Computed density and mean nearest-neighbour distance, crystals that contain scandium

The table below gives calculated density and mean nearest-neighbour distance for 11 crystals that contain scandium, obtained with PET-OMAD-S as implemented in UPET 0.3.1. Mean atomic mass depends only on the formula, so it is listed as given rather than computed.

| crystal | structure | mean atomic mass (u) | density (g/cm³) | mean nearest-neighbour distance (Å) |
|---|---|---|---|---|
| Lu3ScAu4Sn4 | P-43m | 152.7 | 10.904 | 2.815 |
| ScTaC2 | P4/mmm | 62.5 | 9.195 | 2.227 |
| LiSc3Pd4 | Im-3m | 70.9 | 7.152 | 2.776 |
| ScNbGa2 | Pmm2 | 69.3 | 6.492 | 2.801 |
| YSc2InN4 | P2/m | 43.7 | 5.914 | 2.270 |
| Sc2Al2GaInN6 | C2 | 34.4 | 5.588 | 2.088 |
| ScNbCS | R3m | 45.5 | 5.446 | 2.315 |
| Y2Sc2AlN5 | C2/m | 36.5 | 5.065 | 2.182 |
| Sc3GaN4 | Cmmm | 32.6 | 5.035 | 2.183 |
| ScAs | rock salt | 59.9 | 5.023 | 2.706 |
| Sc2AlP3 | P-6m2 | 35.0 | 3.263 | 2.596 |

Lu3ScAu4Sn4 has the largest mean nearest-neighbour distance of all entries, at 2.815 Å. At the other end is Sc2Al2GaInN6, with 2.088 Å. On the whole, mean nearest-neighbour distance and mean atomic mass rise together: where the mean nearest-neighbour distance is larger, the mean atomic mass tends to be higher as well. One counter-example is Sc2AlP3, whose mean nearest-neighbour distance of 2.596 Å is larger than the 2.227 Å of ScTaC2. Even so, its mean atomic mass is lower, at 35.0 u compared with 62.5 u. For Lu3ScAu4Sn4 and ScNbGa2, the mean nearest-neighbour distance is much the same, 2.815 Å as against 2.801 Å. The mean atomic mass is not: 152.7 u for Lu3ScAu4Sn4 and 69.3 u for ScNbGa2.